I calculated the maximum atomic spin moment and formation energy of 7 crystals that contain silicon with PBEsol. The program used was GPAW 26.7.0. The results are collected in the table.

| crystal | structure | max. spin moment of an atom (μB) | formation energy (eV/atom) |
|---|---|---|---|
| CuSiO3 | Cm | 0.496 | -1.627 |
| Co4Mo4SiGe3 | P-43m | 0.669 | -0.137 |
| VPtSi | half-Heusler | 0.975 | -0.446 |
| FeSiGe | Fmmm | 1.118 | -0.260 |
| Fe2SiGe | P-6m2 | 1.209 | -0.306 |
| TaFeSi2Pb2 | C2/m | 2.374 | 0.330 |
| Fe2Co4AgSi | R-3m | 2.636 | -0.069 |

The formation energy ranges from -1.627 eV/atom for CuSiO3 to 0.330 eV/atom for TaFeSi2Pb2. Most crystals with a larger maximum atomic spin moment also show a higher formation energy. This does not have to hold for every pair. The trend does not hold for Fe2SiGe and Co4Mo4SiGe3. Fe2SiGe has a maximum atomic spin moment of 1.209 μB, while Co4Mo4SiGe3 has 0.669 μB. However, Fe2SiGe has a formation energy of -0.306 eV/atom, which is lower than the -0.137 eV/atom of Co4Mo4SiGe3. The calculations say nothing about whether a crystal can be made. Some of the crystals in this list are only on paper.